# Computed values of band gap, electron affinity and ionisation energy for single layers

The table below lists the band gap, electron affinity and ionisation energy of 10 single layers, all of which were calculated with PBE in GPAW with local orbitals.

| crystal | band gap (eV) | electron affinity (eV) | ionisation energy (eV) |
|---|---|---|---|
| Cd2AsI | 0.296 | 3.94 | 4.2 |
| GeSnBi2Sb2Te8 | 0.649 | 4.02 | 4.7 |
| Mo3Te2Se4 | 1.270 | 3.77 | 5.0 |
| Sb2S3 | 1.286 | 4.19 | 5.5 |
| In6TeSe3S2 | 1.484 | 4.21 | 5.7 |
| Pb4SO3 | 1.527 | 2.46 | 4.0 |
| Ge2AsP | 1.571 | 3.72 | 5.3 |
| SiGe5As3P3 | 1.593 | 3.68 | 5.3 |
| Ga6TeSe3S2 | 1.956 | 3.59 | 5.5 |
| Al6TeSe3S2 | 1.993 | 3.57 | 5.6 |

In most cases, the crystals with a larger band gap are the ones whose electron affinity is smaller, so the two properties tend to change in opposite directions. One exception can be seen when comparing In6TeSe3S2 with Cd2AsI. Although In6TeSe3S2 has the larger band gap (1.484 eV against 0.296 eV), its electron affinity of 4.21 eV is larger than that of Cd2AsI, which is 3.94 eV. The electron affinity ranges from 2.46 eV for Pb4SO3, which has the smallest electron affinity, up to 4.21 eV for In6TeSe3S2, which has the largest electron affinity.